# Band gaps of crystals that contain strontium

The table below lists the band gaps of 19 crystals that contain strontium, calculated with r2SCAN in Quantum ESPRESSO 7.5. All structures had first been relaxed with a separate method, PBEsol. The formula alone determines the mean atomic mass, so that column is not a result of the calculations.

<table>
<tr><th>crystal</th><th>mean atomic mass (u)</th><th>band gap (eV)</th></tr>
<tr><td>SrMg (CsCl type)</td><td>55.96</td><td>0.00</td></tr>
<tr><td>Sr3Ca3Hg4 (Amm2)</td><td>118.55</td><td>0.00</td></tr>
<tr><td>SrCa (P4/mmm)</td><td>63.85</td><td>0.00</td></tr>
<tr><td>Sr2TiNbO6 (P4/mmm)</td><td>41.20</td><td>0.00</td></tr>
<tr><td>BaSrTiNbO6 (P4mm)</td><td>46.17</td><td>0.00</td></tr>
<tr><td>SrLiP (P6_3/mmc)</td><td>41.84</td><td>1.70</td></tr>
<tr><td>SrNb2O6 (P4/mmm)</td><td>41.05</td><td>1.98</td></tr>
<tr><td>BaSrTi2O6 (P4/mmm)</td><td>41.67</td><td>2.35</td></tr>
<tr><td>SrTiO3 (P4mm)</td><td>36.70</td><td>2.43</td></tr>
<tr><td>BaSrTi2O6 (Pm)</td><td>41.67</td><td>2.54</td></tr>
<tr><td>Sr2OsH6 (Fm-3m)</td><td>41.28</td><td>2.80</td></tr>
<tr><td>Sr2CaWO6 (Fm-3m)</td><td>49.52</td><td>2.93</td></tr>
<tr><td>Sr2ZnWO6 (Fm-3m)</td><td>52.05</td><td>2.94</td></tr>
<tr><td>SrCaHfTiO6 (Pmm2)</td><td>45.00</td><td>3.37</td></tr>
<tr><td>BaSrZr2O6 (Amm2)</td><td>50.34</td><td>3.89</td></tr>
<tr><td>SrHfO3 (cubic perovskite)</td><td>62.82</td><td>4.10</td></tr>
<tr><td>SrHfO3 (I4/mcm)</td><td>62.82</td><td>4.40</td></tr>
<tr><td>CsSrCl3 (Cm)</td><td>65.38</td><td>5.74</td></tr>
<tr><td>SrCaF4 (P4/mmm)</td><td>33.95</td><td>7.64</td></tr>
</table>

For SrCa the mean atomic mass is 63.85 u and the band gap 0.00 eV. For SrHfO3 (cubic perovskite) these are 62.82 u and 4.10 eV: nearly the same mean atomic mass, clearly different band gap. The band gap does not follow the mean atomic mass in any clear way here. Mean band gap: 0.66 eV for the 3 crystals that contain niobium, 2.93 eV for all others.